**Computed band gaps of selected crystals of space group P2_1/c**

The table lists the band gaps of 10 crystals of space group P2_1/c, calculated with r2SCAN+rVV10 in VASP. Structures: relaxed with r2SCAN before these calculations. Unlike the other columns, the mean atomic mass follows directly from the formula.

```
crystal    mean atomic mass (u)  band gap (eV)
TlBS3                     62.27          1.939
TiGeO4                    30.75          1.940
K2SnBr6                   75.15          2.196
Bi2O3                     93.19          2.636
HfSnO4                    60.20          3.296
PbSe2O5                   55.64          3.581
NaCO2                     16.75          3.773
BaZrAl2O6                 37.85          4.600
Li2SeO4                   22.41          4.978
Li2SO4                    15.71          6.837
```

Of all entries, Li2SO4 shows the largest band gap (6.837 eV) and TlBS3 the smallest band gap (1.939 eV). A higher mean atomic mass mostly goes with a smaller band gap in this table. HfSnO4 runs against this: its mean atomic mass is higher than that of TiGeO4 (60.20 u against 30.75 u), yet its band gap is larger (3.296 eV against 1.940 eV).